The following table gathers 10 point defects in crystals that contain gallium, together with their distance to the site's neighbours and substitution energy as calculated at the MACE-MPA-0 level in MACE 0.3.16.

\begin{tabular}{lrrrr}
\hline
crystal & crystal structure & defect & mean distance to neighbours (Å) & substitution energy (eV) \\
\hline
Sc2GaIn2N5 & R3m & S-doped, cell of 40 atoms & 2.475 & 1.43 \\
LiGaTe2 & R3m & Sn-doped, cell of 28 atoms & 2.988 & 0.43 \\
AlGa5N6 & P3m1 & P-doped, cell of 48 atoms & 2.198 & 2.77 \\
Ga3InN4 & P3m1 & Sn-doped, cell of 32 atoms & 2.092 & 1.53 \\
Ga2InSb2As & P3m1 & Sn-doped, cell of 24 atoms & 2.741 & 0.50 \\
AlGa2In3Sb6 & P3m1 & Mg-doped, cell of 36 atoms & 2.780 & -0.24 \\
GaInSb2 & Cm & Te-doped, +2\% biaxial strain in the (11-20) plane, cell of 36 atoms & 2.885 & -0.35 \\
AlGa2In3N6 & Cm & Ge-doped, cell of 36 atoms & 1.921 & 0.66 \\
GaS & – & Br-doped, sheet, cell of 36 atoms & 2.613 & 0.34 \\
Ga & Cmce & Mg-doped, cell of 32 atoms & 2.838 & -0.04 \\
\hline
\end{tabular}

There is a general tendency in the table for the substitution energy to decrease as the distance to the site's neighbours increases. Not every pair follows the trend. Compare Sn-doped LiGaTe2 and Mg-doped AlGa2In3Sb6: the distance to the site's neighbours is 2.988 Å for Sn-doped LiGaTe2 and 2.780 Å for Mg-doped AlGa2In3Sb6, while the substitution energy is 0.43 eV and -0.24 eV, so here the substitution energy is higher for the crystal whose distance to the site's neighbours is larger. A further exception is P-doped AlGa5N6. Its distance to the site's neighbours of 2.198 Å is larger than that of Ge-doped AlGa2In3N6, which has 1.921 Å, but its substitution energy is higher, at 2.77 eV compared with 0.66 eV. As for the distance to the site's neighbours, the two ends of the range are marked by Sn-doped LiGaTe2 with 2.988 Å and by Ge-doped AlGa2In3N6 with 1.921 Å. The defects are taken to be neutral, with energies given for atoms exchanged with the pure elements.